Maximum zone-centre phonon frequency without LO shift, minimum optical phonon frequency and density for crystals that contain carbon

We calculated maximum zone-centre phonon frequency without LO shift, minimum optical phonon frequency and density for 9 crystals that contain carbon. The method was vdW-DF-cx. The program was SIESTA. The results are listed below. The mean atomic mass is not a result of the calculations. It follows from the formula.

```
crystal  structure  max. phonon at Γ, no LO shift (cm⁻¹)  mean atomic mass (u)  min. optical phonon at Γ (cm⁻¹)  density (g/cm³)
HfTa3C4      Pm-3m                                671.06                 96.17                            147.0           14.124
Ta2VC3         P-6                                816.55                 74.81                            115.3           11.220
TaNbC2        R-3m                                674.67                 74.47                            104.8           11.146
HfSnC2       P-4m2                                654.28                 80.31                            116.8            8.210
ZrNbCN      P4/mmm                                598.97                 52.54                            204.6            7.506
HfSiC2       P-4m2                                755.65                 57.65                            212.6            7.289
Zr2CN       P4/mmm                                522.94                 52.12                            218.6            6.984
ScInCS        P3m1                                615.64                 50.96                             75.1            4.070
K2PdC2       P-3m1                               1813.18                 41.73                             51.6            2.901
```

The mean atomic masses mostly follow the densities. A crystal with a higher density usually has a higher mean atomic mass. Compare Ta2VC3 with HfSnC2. The density of Ta2VC3, 11.220 g/cm³, is higher than the 8.210 g/cm³ of HfSnC2. The mean atomic mass of Ta2VC3, 74.81 u, is lower than the 80.31 u of HfSnC2. This goes against the tendency. Of the two, HfSnC2 has heavier atoms. It is still the less dense crystal. Its atoms take up more room, at 16.2 Å³ per atom against 11.1 Å³ for Ta2VC3. Density is mean atomic mass divided by volume per atom, so this explains the difference. For the 3 crystals that contain tantalum, the density averages 12.163 g/cm³. For all others it averages 6.160 g/cm³.